# Maximum shift of a host atom, outward shift of the neighbours, maximum gap near the Fermi level and defect formation energy for a set of point defects in crystals that contain selenium

This table contains maximum shift of a host atom, outward shift of the neighbours, maximum gap near the Fermi level and defect formation energy of 19 point defects in crystals that contain selenium. The values come from PBEsol calculations run in VASP 6.6.1.

```
crystal     crystal structure                                                                        defect  max. shift of a host atom (Å)  mean outward shift of neighbours (Å)  max. gap near the Fermi level (eV)  defect formation energy (eV)
Te5Se7                     P1                                    Te vacancy (site 2 of 5), cell of 35 atoms                          0.602                                   0.2                               0.218                          0.76
In5AgSe8                P-42m                             Ag-on-In antisite (site 1 of 2), cell of 28 atoms                          0.106                                   0.0                               0.244                          2.09
Mg6Te4SeS                C2/m                                    Te vacancy (site 2 of 2), cell of 35 atoms                          0.474                                  -0.1                               0.406                          2.80
Sn4Se3S5                  R3m                              Se-on-S antisite (site 1 of 3), cell of 24 atoms                          0.030                                   0.0                               0.430                          0.16
CdPb2SeS2                P3m1                                            S-on-Se antisite, cell of 24 atoms                          0.077                                  -0.1                               0.579                         -0.04
RbAuSe                   Cmcm  Au-on-Se antisite, +1.6% biaxial strain in the (100) plane, cell of 24 atoms                          0.409                                  -0.2                               0.588                          2.86
Cd2SeS                  P-4m2   S-on-Se antisite, +1.5% biaxial strain in the (001) plane, cell of 32 atoms                          0.086                                  -0.1                               0.655                         -0.11
Mg2HgTe2Se              I-4m2         Mg vacancy, +2.4% biaxial strain in the (001) plane, cell of 29 atoms                          0.384                                  -0.2                               0.765                          3.82
Bi2Te2Se                    –                                    Bi-on-Te antisite, sheet, cell of 35 atoms                          0.081                                  -0.1                               0.766                          1.31
Mg3ZnSe4                 R-3m                                                  Zn vacancy, cell of 31 atoms                          0.057                                   0.0                               0.822                          2.39
Sb2Se3                      –                             Sb vacancy (6-fold site), sheet, cell of 29 atoms                          0.440                                   0.0                               0.888                          2.56
Cd4SeS3                  P3m1                                    Cd vacancy (site 3 of 4), cell of 31 atoms                          0.323                                  -0.1                               0.985                          3.71
Cd2TeSe                 P-4m2                                                  Se vacancy, cell of 31 atoms                          0.784                                  -0.3                               1.094                          2.75
Bi2SeO2                I4/mmm                                                  Bi vacancy, cell of 24 atoms                          0.151                                   0.1                               1.168                          4.52
MgZn3CdSe5               Imm2                             Cd-on-Zn antisite (site 2 of 3), cell of 30 atoms                          0.174                                   0.2                               1.170                          0.23
Zn2CdSeS2                Imm2                                           Zn-on-Cd antisite, cell of 30 atoms                          0.156                                  -0.2                               1.201                         -0.31
Sr3Te2Se                P-6m2                                                  Se vacancy, cell of 23 atoms                          0.044                                   0.0                               1.275                          4.57
MgCdSe2                 I-42d                                           Cd-on-Mg antisite, cell of 32 atoms                          0.060                                   0.1                               1.357                          1.32
MgZnSeS                  P3m1                              Se-on-S antisite (site 3 of 3), cell of 48 atoms                          0.088                                   0.1                               1.793                          0.21
```

Sorting the entries by maximum shift of a host atom does not produce any clear trend in maximum gap near the Fermi level.